**Crystals of space group C2/m: density and volume per atom**

Ran 6 crystals of space group C2/m in SIESTA with PBE. The table lists the resulting density and volume per atom.

```
crystal  density (g/cm³)  volume per atom (Å³)
Nb                  8.44                 18.28
NaPt2I              7.79                 28.77
Sb                  7.19                 28.11
Sn                  6.94                 28.41
Hf                 14.53                 20.40
MnO2                4.16                 11.56
```

The volume per atom of NaPt2I is the largest here, 28.77 Å³. That of MnO2 is the smallest, 11.56 Å³. In this table, volume per atom does not track density in any visible way. Mean atomic mass in u, divided by volume per atom in Å³, times 1.6605: that is the density in g/cm³.